## Computed elastic constant C12 and elastic constant C11 of crystals of three elements

This table holds calculated values, not measured ones: the elastic constant C12 and elastic constant C11 of 13 crystals of three elements, obtained with MACE-MPA-0 in MACE.

| crystal | structure | C12 (GPa) | C11 (GPa) |
|---|---|---|---|
| Cr2AlB | P6_3/mmc | 103.39 | 316.3 |
| AlCo2Ni | P-6m2 | 126.94 | 270.4 |
| Mg3AsP | P-3m1 | 60.01 | 92.9 |
| GdAuSb2 | P4/nmm | 52.28 | 107.8 |
| LaB5C | P4mm | 102.86 | 441.6 |
| LuAuO2 | P6_3/mmc | 75.31 | 199.6 |
| V3Cd8Pd | P4/mmm | 60.75 | 88.5 |
| SrPBr | I4mm | 22.17 | 60.9 |
| BaRu2Bi2 | I4/mmm | 55.59 | 105.8 |
| Ti2RuC | P6_3/mmc | 136.33 | 313.4 |
| TlCuS2 | P-4m2 | 30.43 | 83.0 |
| TiAlCo6 | P4/mmm | 123.24 | 226.8 |
| ZrNiGe | half-Heusler | 110.88 | 238.9 |

Crystals with a higher elastic constant C12 mostly have a higher elastic constant C11 as well. Compare AlCo2Ni with LaB5C. Although AlCo2Ni has the higher elastic constant C12, 126.94 GPa against 102.86 GPa, its elastic constant C11 of 270.4 GPa is lower than that of LaB5C, 441.6 GPa. The elastic constant C11 ranges from 60.9 GPa for SrPBr to 441.6 GPa for LaB5C.